For each of 12 sheets that contain tellurium, the effective hole mass and mean nearest-neighbour distance were calculated with PBEsol in the unnamed code and entered in the table below.

```
crystal       hole mass (mₑ)  mean nearest-neighbour distance (Å)
ScBiSb2Te6             0.693                                2.940
Bi4Sb2Te9              0.493                                3.036
Bi4Sb2TeS8             0.440                                2.717
As6Te4Se4S             0.415                                2.701
PbSb2Te4               0.307                                3.062
Pb3BiSb5Te12           0.280                                3.064
Sc2Bi2Te5Se            0.265                                2.908
Bi4Sb2Te7S2            0.258                                2.905
Pb3Bi5SbTe12           0.252                                3.092
PbBi2Te4               0.246                                3.111
In2Bi2Te5Se            0.239                                2.924
ScSbTe2Se              0.203                                2.834
```

As far as this table goes, the effective hole mass does not follow the mean nearest-neighbour distance in any clear way. For ScBiSb2Te6 and In2Bi2Te5Se the mean nearest-neighbour distance is nearly equal (2.940 Å, 2.924 Å), while the effective hole mass differs markedly (0.693 mₑ, 0.239 mₑ).